For 16 crystals of space group Imm2 I calculated the minimum direct gaps with PW91, using GPAW 26.7.0. The results are in the table below. I used structures that had already been relaxed with PBEsol. The mean atomic mass needs no calculation and follows directly from each formula.

```
crystal,mean atomic mass (u),minimum direct gap (eV)
MgZrAl2O6,27,3.617
ZrAl2PbO6,45,3.141
AlGa2N3,35,2.588
Sc2AlN3,26,2.531
AlGaInP3,51,1.512
SiC3,16,1.191
ZnCd2SeS2,72,1.147
GaIn2P3,65,0.896
ZnCd2Te3,112,0.828
AlIn2N3,50,0.591
Si5Sn,43,0.586
AlGaInAs3,73,0.501
Si3Ge2Sn,58,0.296
Sc2GeTe3Se,89,0.293
Si3GeSn2,66,0.277
AlGaInSb3,96,0.217
```

Sorting by mean atomic mass puts the crystals roughly, but not exactly, in order of falling minimum direct gap. One case against the trend: for ZnCd2Te3 the mean atomic mass is 112 u and the minimum direct gap is 0.828 eV, for Si3GeSn2 the mean atomic mass is 66 u and the minimum direct gap is 0.277 eV. The higher mean atomic mass here comes with the larger minimum direct gap. Of the entries, 3 contain germanium. Their mean minimum direct gap is 0.289 eV, while the other crystals come to 1.488 eV.